**Table of maximum atomic spin moment and maximum gap near the Fermi level for a set of point defects in crystals that contain oxygen**

The table below lists the maximum atomic spin moment and maximum gap near the Fermi level of 15 point defects in crystals that contain oxygen, all calculated with PBEsol0 in VASP. The crystal structures were relaxed beforehand with PBE.

| crystal | crystal structure | defect | max. spin moment of an atom (μB) | max. gap near the Fermi level (eV) |
|---|---|---|---|---|
| Al3InO6 | R3 | Zn-doped, cell of 40 atoms | 0.1 | 4.40 |
| Zr3GeO8 | I-42m | Ta-doped, cell of 24 atoms | 0.7 | 4.10 |
| TiSiO4 | C2 | P-doped, cell of 36 atoms | 0.4 | 3.41 |
| AlGaO3 | Cm | Ga vacancy (6-fold site), cell of 29 atoms | 0.7 | 3.33 |
| InHO2 | Pmn2_1 | Zn-doped, cell of 32 atoms | 0.2 | 2.76 |
| HfSi2SnO8 | I-4m2 | 25% B | 0.2 | 2.66 |
| LiScBi2O7 | C2 | 14.3% N | 0.8 | 2.51 |
| Na2PtO3 | Fddd | Al-doped, cell of 24 atoms | 0.3 | 2.44 |
| MgZnO2 | P3m1 | N-doped, cell of 32 atoms | 0.6 | 2.05 |
| ScGaCu2O4 | P-3m1 | Cu vacancy, cell of 31 atoms | 0.2 | 1.78 |
| LiMgVO4 | Cmcm | P-doped, cell of 28 atoms | 0.4 | 1.52 |
| MgZn3O4 | P3m1 | N-doped, cell of 32 atoms | 0.5 | 1.48 |
| AlInCdO4 | R3m | In vacancy, cell of 27 atoms | 0.6 | 1.19 |
| ZrTiPb2O6 | Pmm2 | 8.33% P | 0.3 | 1.13 |
| W3MoO12 | P4 | W vacancy (site 3 of 3), cell of 31 atoms | 0.4 | 1.09 |

The maximum gap near the Fermi level spans from 1.09 eV for the W vacancy in W3MoO12 up to 4.40 eV for Zn-doped Al3InO6. The maximum gap near the Fermi level does not follow the maximum atomic spin moment in any obvious way here.